# Crystals of space group I4/mmm compared by elastic constant C33 and mean nearest-neighbour distance

Here we have 18 crystals of space group I4/mmm. For each one, the elastic constant C33 and mean nearest-neighbour distance were calculated with PBEsol in the unnamed code.

```
crystal     C33 (GPa)  mean nearest-neighbour distance (Å)
Al4Co2RhRu        364                                2.500
BaMg4              38                                3.165
Ti3Pd2            182                                2.643
InNiSn            194                                2.689
ThFe2Si2          242                                2.434
Cu2Sn             203                                2.603
Nb8Au             273                                2.810
TiW2              343                                2.698
Ba3Y2O6           138                                2.275
Ta8Pd             290                                2.814
KCuO               63                                2.103
ZrCo2Si2          350                                2.350
ThAl8Pd4          250                                2.662
V7Ir              369                                2.538
Cd5Te4Se           97                                2.899
V8Au              300                                2.521
Nb2W3             425                                2.753
AlCu5Au2          193                                2.541
```

BaMg4 has the largest mean nearest-neighbour distance here, 3.165 Å. KCuO has the smallest, 2.103 Å. Put the mean nearest-neighbour distance next to the elastic constant C33. No clear pattern shows up in this set.